The ionisation energy, band gap and electron affinity of films that contain sulfur from calculation

For 8 films that contain sulfur, the table gives the ionisation energy, band gap and electron affinity as calculated with vdW-DF-cx in SIESTA. Prior to these calculations, the structures were relaxed with PBE.

```
crystal,crystal structure,film,ionisation energy (eV),band gap (eV),electron affinity (eV)
In4SeS5(100),C2,9.7 Å,6.0,0.832,5.12
Zr5S2O8(001),–,"14 Å, S at the surface",6.6,2.053,4.58
CdHgSeS(11-20),P3m1,8.6 Å,5.8,1.377,4.46
AgPS3(110),C2/m,5.7 Å,5.6,1.586,3.96
Zn2CdHgS4(11-20),P3m1,8.0 Å,5.8,1.887,3.96
Cd5Se2S3(010),Cm,4.3 Å,5.9,2.244,3.62
Mg4ZnS5(100),C2/m,15.9 Å,4.9,1.335,3.57
ZnBe3Te2S2(11-20),R3m,7.7 Å,5.6,2.214,3.41
```

A larger electron affinity mostly goes with a higher ionisation energy. Compared with Cd5Se2S3(010), CdHgSeS(11-20) has the larger electron affinity (4.46 eV against 3.62 eV), yet its ionisation energy is lower, at 5.8 eV against 5.9 eV. Averaged over the 3 crystals that contain zinc, the ionisation energy is 5.4 eV. The remaining crystals average 6.0 eV.